The table below lists the volume per atom and formation energy of 7 crystals that contain molybdenum, all calculated with SevenNet-l3i5 in SevenNet.

| crystal | structure | volume per atom (Å³) | formation energy (eV/atom) |
|---|---|---|---|
| MoAs | NiAs type | 16.35 | -0.1465 |
| MnCo2MoP2 | Pmn2_1 | 11.70 | -0.6521 |
| RuMo2 | fluorite | 18.44 | 0.7357 |
| NbWMo2Si4Ge4 | P1 | 14.73 | -0.2757 |
| WMo | Ama2 | 16.12 | -0.0456 |
| AlCo6Mo | P-6m2 | 11.45 | -0.1651 |
| FeCo3Pt3Mo | P-4m2 | 13.19 | -0.1428 |

The volume per atom ranges from 11.45 Å³ for AlCo6Mo up to 18.44 Å³ for RuMo2. Where the volume per atom is larger, the formation energy is usually higher too. For MoAs and WMo the rule breaks down. The volume per atom is 16.35 Å³ for MoAs and 16.12 Å³ for WMo, while the formation energy is -0.1465 eV/atom for MoAs and -0.0456 eV/atom for WMo, so the formation energy of MoAs is lower. The 3 crystals that contain cobalt have a mean volume per atom of 12.11 Å³. The others average 16.41 Å³.